Table of calculated density and volume per atom: crystals that contain carbon

This memo collects calculated density and volume per atom for 11 crystals that contain carbon. The calculations were run with PBE in VASP 6.6.1. The mean atomic mass in the table is not a result of the calculations. It follows directly from the formula.

| crystal | structure | density (g/cm³) | mean atomic mass (u) | volume per atom (Å³) |
|---|---|---|---|---|
| Si5C19 | P1 | 3.3 | 15.36 | 7.7 |
| HfC3 | Cu3Au type | 9.3 | 53.63 | 9.5 |
| AlC | rock salt | 3.3 | 19.50 | 9.7 |
| Si3C4 | P-3m1 | 3.2 | 18.90 | 9.9 |
| Nb3C5 | Pm-3m | 6.5 | 42.35 | 10.8 |
| AlC2 | Cmme | 2.5 | 17.00 | 11.5 |
| Be3Ga3C2 | P-6m2 | 4.4 | 32.53 | 12.2 |
| TiC3 | I4/mcm | 2.6 | 20.98 | 13.6 |
| Si6C | Fm-3m | 3.0 | 25.79 | 14.1 |
| Ti6C | Fm-3m | 4.6 | 42.74 | 15.4 |
| NaYC | P4/nmm | 3.2 | 41.30 | 21.6 |

In most cases, a higher density goes together with a higher mean atomic mass. Compare Si5C19 and TiC3: the density is higher for Si5C19 (3.3 g/cm³ as opposed to 2.6 g/cm³), yet the mean atomic mass of Si5C19 is lower, at 15.36 u against 20.98 u. TiC3 is less dense than Si5C19 even though its atoms are heavier. The reason is that they take up more room, with a volume per atom of 13.6 Å³ against 7.7 Å³. Since density is mean atomic mass divided by volume per atom, the extra volume more than offsets the extra mass. The density ranges from 2.5 g/cm³ for AlC2 to 9.3 g/cm³ for HfC3.